The table lists the formation energy, volume per atom and density of 10 crystals that contain aluminium, calculated with PBE in VASP. The mean atomic mass is not a result of the calculations but follows from the formula.

```
crystal             formation energy (eV/atom)  mean atomic mass (u)  volume per atom (Å³)  density (g/cm³)
La2YAl3O9 (Cmmm)                         −3.27                  39.4                  10.8            6.069
Sc8AlGaN10 (R-3m)                        −1.61                  29.8                  11.1            4.474
Mg2VAlO6 (Cc)                            −2.68                  22.3                  11.7            3.151
Y2Sc4AlN7 (C2/m)                         −1.64                  34.5                  12.1            4.725
YAlO3 (Cm)                               −3.12                  32.8                  12.9            4.218
ZrAlSiC (R3m)                            −0.27                  39.6                  14.7            4.460
LaAl2Ga2 (I4/mmm)                        −0.49                  66.5                  20.6            5.355
Al2Ga6Sb2AsP5 (Pm)                       −0.33                  59.1                  23.3            4.205
Al2InBSb4 (P3m1)                          0.16                  83.3                  28.7            4.820
AlInSbAs (Pmn2_1)                        −0.23                  84.6                  29.4            4.780
```

- In most pairs of crystals, the one with the larger volume per atom also has the higher formation energy.
- Compare YAlO3 with Sc8AlGaN10: YAlO3 has the larger volume per atom (12.9 Å³ versus 11.1 Å³) but the lower formation energy (−3.12 eV/atom versus −1.61 eV/atom).
- Of all entries, Al2InBSb4 reaches the highest formation energy (0.16 eV/atom), while La2YAl3O9 stays at the lowest (−3.27 eV/atom).